Using GPAW with r2SCAN, the shear modulus, Poisson's ratio and band gap were calculated for 20 crystals that contain sodium, and the results are gathered in the table. Only the mean atomic mass is not computed here. It is fixed by the formula of each crystal.

| crystal | shear modulus (GPa) | Poisson's ratio | mean atomic mass (u) | band gap (eV) |
|---|---|---|---|---|
| NaPb3 (Cu3Au type) | 12.6 | 0.35 | 161.1 | 0.00 |
| NaPb (P4/mmm) | 15.4 | 0.27 | 115.1 | 0.00 |
| NaGa2TlTe4 (I422) | 14.2 | 0.26 | 109.7 | 1.28 |
| Na2HgSnSe3S (Cm) | 6.5 | 0.38 | 79.3 | 0.82 |
| NaAlTe2 (I-42d) | 7.9 | 0.35 | 76.3 | 2.86 |
| Na3BiSe4 (I-43m) | 3.2 | 0.43 | 74.2 | 0.39 |
| Na2CdSnSe3S (Cm) | 6.8 | 0.40 | 68.3 | 1.34 |
| NaLi5Bi2 (P3m1) | 19.1 | 0.19 | 59.5 | 0.94 |
| Cs2NaYCl6 (Fm-3m) | 12.9 | 0.26 | 59.0 | 5.64 |
| Na3PSe4 (I-43m) | 6.4 | 0.37 | 52.0 | 1.52 |
| NaAlSe2 (I-42d) | 10.8 | 0.35 | 52.0 | 3.34 |
| NaBr (rock salt) | 13.7 | 0.25 | 51.4 | 4.98 |
| Rb2NaYCl6 (Fm-3m) | 12.4 | 0.27 | 49.6 | 5.67 |
| NaTiAs (P4/nmm) | 24.2 | 0.29 | 48.6 | 0.00 |
| NaSrLiGeS4 (I-4) | 19.0 | 0.30 | 39.8 | 2.84 |
| Na2CdSiS4 (I-42m) | 8.7 | 0.40 | 39.3 | 2.31 |
| NaLi5Sb2 (P3m1) | 21.5 | 0.19 | 37.7 | 1.03 |
| NaLiPtH4 (I-4m2) | 13.8 | 0.30 | 32.7 | 2.56 |
| KNa (CsCl type) | 2.1 | 0.32 | 31.0 | 0.00 |
| Na3LiH4 (Pm-3m) | 24.7 | 0.15 | 10.0 | 4.10 |

Of all entries, Na3LiH4 shows the highest shear modulus, 24.7 GPa, and KNa the lowest, 2.1 GPa. In this set the shear modulus and the Poisson's ratio pull in opposite directions: where the shear modulus is higher, the Poisson's ratio is mostly lower. Na2CdSiS4 does not fit this tendency: its shear modulus is higher than that of KNa (8.7 GPa against 2.1 GPa), yet its Poisson's ratio is higher (0.40 against 0.32). The tendency fails for NaTiAs and NaBr too. Here NaTiAs is the one with the higher shear modulus, 24.2 GPa as opposed to 13.7 GPa, while its Poisson's ratio is higher than that of NaBr (0.29 and 0.25). Taken as a group, the 5 crystals that contain lithium show a mean shear modulus of 19.6 GPa. For the remaining crystals the mean is 10.5 GPa.